## A data brief on crystals of space group Imma: Young's modulus, longitudinal speed of sound and transverse speed of sound

The table below gives the Young's modulus, longitudinal speed of sound and transverse speed of sound of 7 crystals of space group Imma, calculated with PBEsol in VASP 6.6.1.

```json
[
  {"crystal": "Li2HSCl", "Young's modulus (GPa)": 12.1, "longitudinal speed of sound (km/s)": 3.67, "transverse speed of sound (km/s)": 1.740},
  {"crystal": "CsSnI2Br", "Young's modulus (GPa)": 22.9, "longitudinal speed of sound (km/s)": 2.62, "transverse speed of sound (km/s)": 1.404},
  {"crystal": "WSnTe4", "Young's modulus (GPa)": 35.2, "longitudinal speed of sound (km/s)": 2.37, "transverse speed of sound (km/s)": 1.404},
  {"crystal": "Sr3SiS", "Young's modulus (GPa)": 37.5, "longitudinal speed of sound (km/s)": 4.06, "transverse speed of sound (km/s)": 2.092},
  {"crystal": "K2Mg2SbAs", "Young's modulus (GPa)": 40.3, "longitudinal speed of sound (km/s)": 3.91, "transverse speed of sound (km/s)": 2.300},
  {"crystal": "LaGaO3", "Young's modulus (GPa)": 189.9, "longitudinal speed of sound (km/s)": 6.14, "transverse speed of sound (km/s)": 3.140},
  {"crystal": "ZrHfSi2S2", "Young's modulus (GPa)": 230.6, "longitudinal speed of sound (km/s)": 6.37, "transverse speed of sound (km/s)": 3.771}
]
```

As a rule, the transverse speed of sound is higher where the longitudinal speed of sound is higher, though the trend is not strict. Compare Sr3SiS with K2Mg2SbAs: the longitudinal speed of sound is 4.06 km/s for Sr3SiS and 3.91 km/s for K2Mg2SbAs, so Sr3SiS has the higher longitudinal speed of sound. Its transverse speed of sound, however, is lower, 2.092 km/s against 2.300 km/s. Among these crystals, ZrHfSi2S2 has the highest longitudinal speed of sound (6.37 km/s) and WSnTe4 the lowest (2.37 km/s).